### Table of volume per atom, bulk modulus and Poisson's ratio for elemental crystals

Listed here are 15 elemental crystals with their volume per atom, bulk modulus and Poisson's ratio. These are calculated values, obtained with SevenNet-l3i5 in SevenNet, not measurements.

| crystal | structure | volume per atom (Å³) | bulk modulus (GPa) | Poisson's ratio |
|---|---|---|---|---|
| Fe | fcc | 10.658 | 122.9 | 0.264 |
| Ir | hcp | 14.549 | 346.6 | 0.355 |
| Re | fcc | 15.120 | 368.1 | 0.379 |
| Pd | hcp | 15.505 | 163.6 | 0.364 |
| As | Pm-3m | 20.275 | 82.8 | 0.276 |
| Si | diamond | 20.421 | 92.5 | 0.278 |
| Mg | fcc | 22.995 | 35.7 | 0.383 |
| Ge | diamond | 23.759 | 60.1 | 0.307 |
| Th | fcc | 32.116 | 57.3 | 0.339 |
| Te | Pm-3m | 32.672 | 46.5 | 0.427 |
| Y | hcp | 32.890 | 39.9 | 0.341 |
| Bi | Pm-3m | 35.176 | 50.5 | 0.390 |
| Te | P3_121 | 35.416 | 25.4 | 0.387 |
| Sn | diamond | 36.825 | 26.8 | 0.396 |
| Ca | fcc | 42.275 | 15.3 | 0.296 |

Broadly, the volume per atom moves against the bulk modulus: a higher bulk modulus mostly goes with a smaller volume per atom. Compare Bi with Mg: the bulk modulus of Bi is higher (50.5 GPa against 35.7 GPa), while its volume per atom is larger (35.176 Å³ against 22.995 Å³). This runs against the tendency. Of the crystals listed, Re has the highest bulk modulus, at 368.1 GPa, and Ca has the lowest bulk modulus, at 15.3 GPa.